Results for point defects in crystals that contain oxygen: maximum shift of a host atom, defect formation energy and outward shift of the neighbours

Computed values of the maximum shift of a host atom, defect formation energy and outward shift of the neighbours are given for 15 point defects in crystals that contain oxygen. We used SevenNet-0 within SevenNet.

```
crystal     crystal structure                                                                defect  max. shift of a host atom (Å)  defect formation energy (eV)  mean outward shift of neighbours (Å)
LiInO                    Cmmm  O vacancy, −0.8% biaxial strain in the (110) plane, cell of 23 atoms                          0.225                           2.2                                 0.111
AlGa2InO6                  R3                                   Ga-on-Al antisite, cell of 40 atoms                          0.070                           2.9                                 0.057
Al2CO                   P-6m2                                           C vacancy, cell of 31 atoms                          0.192                           3.0                                 0.141
Sr3Ir2O7                 Ccce                             O vacancy (site 1 of 3), cell of 47 atoms                          0.678                           3.6                                -0.199
MgZn3Cd2O6               P3m1                             O vacancy (site 2 of 6), cell of 35 atoms                          0.530                           3.9                                -0.148
Ba2ZrTiO6                Amm2                            O vacancy (next to 1 Ti), cell of 29 atoms                          0.416                           5.2                                 0.408
SiGeO4                   P2_1                             O vacancy (site 1 of 4), cell of 23 atoms                          0.693                           5.2                                -0.339
InBO3                    R-3c                                           O vacancy, cell of 39 atoms                          0.299                           5.4                                -0.041
Al4GeO8                  C2/m                   O vacancy (next to 2 Al and 1 Ge), cell of 25 atoms                          0.276                           5.4                                 0.009
Li3Al2GaO6               C2/m             O vacancy (next to 1 Al, 2 Ga and 3 Li), cell of 35 atoms                          0.243                           5.9                                 0.013
SiO2                 P4_2/mnm                                          Si vacancy, cell of 23 atoms                          0.164                           6.8                                 0.120
TiIrO4                   Pmmm                            Ti vacancy (site 1 of 2), cell of 23 atoms                          0.229                          10.3                                 0.174
LaYAl2O6                  R32                                          La vacancy, cell of 39 atoms                          0.119                          11.9                                 0.119
Sr3P2O8                  R-3m                                           P vacancy, cell of 51 atoms                          1.659                          12.6                                -0.395
Zr3GeO8                 I-42m                            Zr vacancy (8-fold site), cell of 23 atoms                          0.308                          16.3                                 0.158
```

Among these crystals, the defect formation energy is highest for the Zr vacancy in Zr3GeO8 (16.3 eV). It is lowest for the O vacancy in LiInO (2.2 eV). The defect formation energy and the maximum shift of a host atom show no clear relation in this table. We separate the 3 crystals that contain indium from the rest. Their mean defect formation energy is 3.5 eV, against 7.5 eV for the others.